## Point defects in crystals that contain vanadium compared by change in volume per atom and distance to the site's neighbours

Using SevenNet 0.13.0 with SevenNet-l3i5, we obtained the change in volume per atom and distance to the site's neighbours of 14 point defects in crystals that contain vanadium, listed in the table below.

```
crystal       crystal structure                                               defect  change in volume (%)  mean distance to neighbours (Å)
V                           bcc                           Hf-doped, cell of 32 atoms                  1.93                           2.7202
V2AlC                  P6_3/mmc                           Zn-doped, cell of 32 atoms                 -0.14                           2.8322
ZrV2                cubic Laves                           Hf-doped, cell of 24 atoms                 -0.21                           3.0733
Ta2VN3                      P-6  16.7% Nb, −2.25% biaxial strain in the (0001) plane                  0.14                           2.1575
ZrTiVN3                   P-3m1                                              5.56% S                  2.31                           2.4619
V3Al3N8                      R3                           Ga-doped, cell of 28 atoms                  0.84                           1.9473
VFeB2                      Amm2                           Cu-doped, cell of 28 atoms                  0.85                           2.2441
VCoSi              half-Heusler                                             12.5% Ti                  0.69                           2.3848
Ti5VO10                    Amm2                                                 5% N                 -0.59                           1.9786
Ta3Nb2VAs3P3                 C2                                             11.1% Ge                  0.01                           2.6083
VGe3                      Pm-3n                                             12.5% Hf                  2.06                           2.9844
Hf2VN3                    P-3m1                                             8.33% Zr                  0.28                           2.2679
VSi5C6                    P-4m2                                               10% Sb                  4.08                           2.1119
YVO4                   I4_1/amd                           Ge-doped, cell of 36 atoms                  0.22                           1.7750
```

Of all entries, VSi5C6 with 10% Sb has the largest change in volume per atom, 4.08 %, and Ti5VO10 with 5% N the smallest, -0.59 %. The change in volume per atom and the distance to the site's neighbours show no clear relation in this table.